### Calculated Poisson's ratio and elastic constant C44 for crystals that contain nitrogen

Here are calculated values for 17 crystals that contain nitrogen, covering Poisson's ratio and elastic constant C44, obtained with MACE-MPA-0 using MACE.

```
crystal,Poisson's ratio,C44 (GPa)
TaNb4VN6 (P-6),0.359,72.23
ZrHfNO (R3m),0.355,66.54
Mg4Si3SnN8 (P3m1),0.337,43.55
Ni8CN (Fm-3m),0.328,66.42
MgHfN2 (P3m1),0.324,29.66
Ti2MoN3 (P-3m1),0.321,157.45
YAlInN3 (P3m1),0.320,68.11
ZrHfV2N4 (P4/mmm),0.309,82.18
Zr3HfN4 (Pm-3m),0.292,98.95
HfWN2 (P-6m2),0.287,81.56
GaInN2 (R-3m),0.287,93.12
YTaN2 (P6_3/mmc),0.259,146.05
NbAlN2 (R-3m),0.258,148.96
Zr2HfCN2 (I4/mmm),0.240,144.77
YScInN3 (I4mm),0.234,109.23
Zr3C2N (P-3m1),0.219,188.58
LuSc3AlN5 (R3m),0.213,140.45
```

There is a general tendency for the elastic constant C44 to be lower where the Poisson's ratio is higher, with some exceptions. One pair that goes against the trend is Ti2MoN3 and YScInN3. The Poisson's ratio is 0.321 for Ti2MoN3 and 0.234 for YScInN3, while the elastic constant C44 is 157.45 GPa and 109.23 GPa, so the elastic constant C44 of Ti2MoN3 is higher despite its higher Poisson's ratio.